Collected here are 16 crystals that contain barium together with their transverse speed of sound and density, as calculated in UPET 0.3.1 with PET-OMat-S.

```
crystal               transverse speed of sound (km/s)  density (g/cm³)
BaB6 (Pm-3m)                                     5.417              4.3
KBaTi2O6 (Fm-3m)                                 4.394              4.8
Ba2LuNbO6 (Fm-3m)                                3.500              7.0
Ba2CaTeO6 (Fm-3m)                                3.288              5.8
BaSrMgReO6 (F-43m)                               3.200              6.7
BaFe2PbO6 (P4/mmm)                               3.080              7.3
BaSrVSbO6 (F-43m)                                2.955              6.1
Ba4Se3S (Pm-3m)                                  2.151              4.7
BaCuGe3 (I4mm)                                   2.107              6.4
BaGa2 (P6/mmm)                                   1.988              5.2
Ba2SrCaLi4Bi4 (C2/m)                             1.936              5.7
Ba2Mg4Pb3Sb (P-4m2)                              1.716              6.0
Ba4SnPb3S8 (P1)                                  1.692              5.0
BaAlAg2 (R-3m)                                   1.677              5.8
Ba2PbP2 (Cmc2_1)                                 1.597              5.5
BaCuSn3 (I4mm)                                   1.570              6.7
```

The transverse speed of sound does not follow the density in any clear way here. The highest density belongs to BaFe2PbO6 (7.3 g/cm³) and the lowest to BaB6 (4.3 g/cm³).

Calculations of this kind do not tell us whether all of these crystals can actually be made, and some of them exist only on paper.